# Crystals that contain oxygen: maximum atomic spin moment and band gap on the k-point mesh

We begin with a table of 9 crystals that contain oxygen and their maximum atomic spin moment and band gap on the k-point mesh. The values come from calculations with r2SCAN, carried out in VASP 6.6.1. Before these calculations, the structures had been relaxed with another method, PBE+U. Zero stands for any gap under 0.1 eV. The mean atomic mass in the table is not a result of the calculations. It follows directly from the formula.

\begin{tabular}{lrrr}
\hline
crystal & max. spin moment of an atom (μB) & gap on the k-point mesh (eV) & mean atomic mass (u) \\
\hline
FeCoP2O8 (P2\_1/m) & 4.16 & 0.99 & 25.4 \\
Ni2S3O9 (P6\_3/m) & 1.58 & 0.66 & 25.5 \\
Li2V3ZnO8 (P31c) & 1.01 & 0.73 & 25.7 \\
K2Na2V2O5 (P2\_1/c) & 1.76 & 0.31 & 27.8 \\
BaV2Mn2O8 (R-3) & 4.44 & 1.98 & 36.7 \\
V2Mn3In3O14 (P31m) & 3.89 & 0.00 & 38.0 \\
Ba2Mn3Pd7O14 (C2/m) & 4.38 & 0.22 & 54.2 \\
CsRb2CrO3 (P2\_13) & 2.69 & 0.97 & 57.7 \\
Cs3RbFeO3 (P-1) & 3.50 & 1.08 & 73.5 \\
\hline
\end{tabular}

The band gap on the k-point mesh of BaV2Mn2O8, 1.98 eV, is the largest in the table, while that of V2Mn3In3O14, 0.00 eV, is the smallest. The maximum atomic spin moment and the band gap on the k-point mesh seem to vary independently of each other in this table. The maximum atomic spin moment is almost the same for BaV2Mn2O8 and Ba2Mn3Pd7O14, at 4.44 μB and 4.38 μB. Their band gaps on the k-point mesh, 1.98 eV and 0.22 eV, differ clearly.